Point defects in crystals that contain silicon compared by outward shift of the neighbours, maximum shift of a host atom and density of states near the Fermi level

The table below lists the outward shift of the neighbours, maximum shift of a host atom and density of states near the Fermi level of 16 point defects in crystals that contain silicon, as calculated with PBE in GPAW.

```
crystal     crystal structure                                                                      defect  mean outward shift of neighbours (Å)  max. shift of a host atom (Å)  DOS within 0.4 eV of the Fermi level (states/eV per atom)
SnGeSiC                  P3m1                                         Si-on-Ge antisite, cell of 36 atoms                                   0.0                           0.03                                                        0.1
Si3Ge4C                  P3m1                           Ge-on-Si antisite (site 3 of 3), cell of 32 atoms                                   0.0                           0.04                                                        0.1
Si3C                     Fmm2                                                 C vacancy, cell of 31 atoms                                  -0.2                           1.37                                                        0.1
Si2GeC                   P3m1                                  Si vacancy (4-fold site), cell of 35 atoms                                   0.1                           0.45                                                        0.2
Si5C                     C2/m                                  Si vacancy (site 4 of 5), cell of 23 atoms                                  -0.5                           1.61                                                        0.2
Si2GeSn                   R3m                                                Ge vacancy, cell of 27 atoms                                  -0.4                           0.50                                                        0.2
WSiGe                    I4mm  Ge-on-Si antisite, −1% biaxial strain in the (001) plane, cell of 27 atoms                                   0.0                           0.02                                                        0.2
NbReSi4                  C2/m                                         Re-on-Nb antisite, cell of 36 atoms                                   0.0                           0.03                                                        0.2
Si2Ge3Sn                 P3m1                                 Ge vacancy (next to 4 Si), cell of 23 atoms                                  -0.6                           2.07                                                        0.2
Si7C                    P-43m                                                 C vacancy, cell of 31 atoms                                   0.1                           0.07                                                        0.3
CoSi2                fluorite                                         Si-on-Co antisite, cell of 24 atoms                                   0.1                           0.14                                                        0.3
SiGe2Pb3                 P3m1                                 Pb vacancy (next to 4 Ge), cell of 23 atoms                                  -0.9                           3.15                                                        0.3
W3Si4Ge2                 Fmm2                   Si vacancy (next to 2 Ge, 3 Si and 5 W), cell of 26 atoms                                   0.0                           0.15                                                        0.3
VWSi2C4                  P3m1                          C vacancy (next to 3 Si and 1 V), cell of 31 atoms                                  -0.1                           0.27                                                        0.5
LaRu2Si2               I4/mmm                                         Si-on-Ru antisite, cell of 25 atoms                                   0.1                           0.12                                                        0.6
La2MnFeSi2              P-4m2                                                Mn vacancy, cell of 23 atoms                                  -0.2                           0.31                                                        0.9
```

Taken as a whole, the data suggest that a larger maximum shift of a host atom is usually accompanied by a smaller outward shift of the neighbours. The Si vacancy in Si2GeC and the Si-on-Ge antisite in SnGeSiC illustrate that the relation is not strict: the Si vacancy in Si2GeC has the larger maximum shift of a host atom of the two (0.45 Å against 0.03 Å), yet the larger outward shift of the neighbours (0.1 Å against 0.0 Å). At the upper end of the maximum shift of a host atom values stands the Pb vacancy in SiGe2Pb3, with 3.15 Å. At the lower end stands the Ge-on-Si antisite in WSiGe, with 0.02 Å.